The table covers 6 crystals of three elements. Their Fermi velocity, density of states near the Fermi level and minimum optical phonon frequency were not measured but calculated, using PBE+D3(BJ) as implemented in CP2K.

```
crystal,mean Fermi velocity (×10⁵ m/s),DOS within 0.2 eV of the Fermi level (states/eV per atom),min. optical phonon at Γ (cm⁻¹)
Ag2HN (R3m),2.080,0.183,-391
Al2AsN (P4/mmm),3.761,0.181,-316
BaCaO2 (R-3m),1.616,0.344,-180
Cd2SbCl (R3m),3.660,0.191,20
Ag2HgBi (F-43m),8.061,0.582,57
ZnInAs (half-Heusler),8.246,0.324,107
```

ZnInAs came out with the highest minimum optical phonon frequency (107 cm⁻¹), while Ag2HN had the lowest (-391 cm⁻¹). A higher Fermi velocity tended to go with a higher minimum optical phonon frequency in this table. Ag2HN and BaCaO2 did not fit this. The Fermi velocity of Ag2HN was higher (2.080 ×10⁵ m/s against 1.616 ×10⁵ m/s), but its minimum optical phonon frequency, -391 cm⁻¹, was lower than the -180 cm⁻¹ of BaCaO2. In the phonon table, imaginary frequencies were written with a negative sign, and any such entry showed that the structure was unstable in this form.